Calculated elastic constant C44 and Debye temperature for crystals that contain zirconium

For 12 crystals that contain zirconium, elastic constant C44 and Debye temperature were computed at the SevenNet-l3i5 level with SevenNet, as listed below.

| crystal | structure | C44 (GPa) | elastic Debye temperature (K) |
|---|---|---|---|
| ZrHf4CN4 | R3m | 148.04 | 475 |
| ZrHf3N4 | Pm-3m | 92.54 | 461 |
| Zr2HfCN2 | I4/mmm | 119.66 | 562 |
| ZrHfN2 | P4/mmm | 93.74 | 497 |
| ZrCdCu2Se4 | I-42m | 15.81 | 166 |
| Ba2ZrRuO6 | Fm-3m | 67.54 | 472 |
| Zr5AuSn3 | P6_3/mcm | 34.73 | 267 |
| Zr2V2C3N | R-3m | 164.04 | 695 |
| Sr3ZrRuO7 | I4mm | 53.34 | 473 |
| La2ZrPbO6 | R-3 | 34.22 | 311 |
| ZrNbC2 | P4/nmm | 125.68 | 674 |
| Zr3C2 | R-3c | 77.98 | 454 |

The Debye temperature and the elastic constant C44 tend to increase together across the table. Counterexample: Zr2HfCN2, Debye temperature 562 K, elastic constant C44 119.66 GPa, against ZrHf4CN4, Debye temperature 475 K, elastic constant C44 148.04 GPa. The Debye temperature is higher for Zr2HfCN2, the elastic constant C44 lower.

Averaged over the 5 crystals that contain carbon, the Debye temperature is 572 K. The remaining entries average 378 K. A pair close in Debye temperature is ZrHf4CN4 and Sr3ZrRuO7 (475 K, 473 K). Their elastic constants C44 are 148.04 GPa and 53.34 GPa.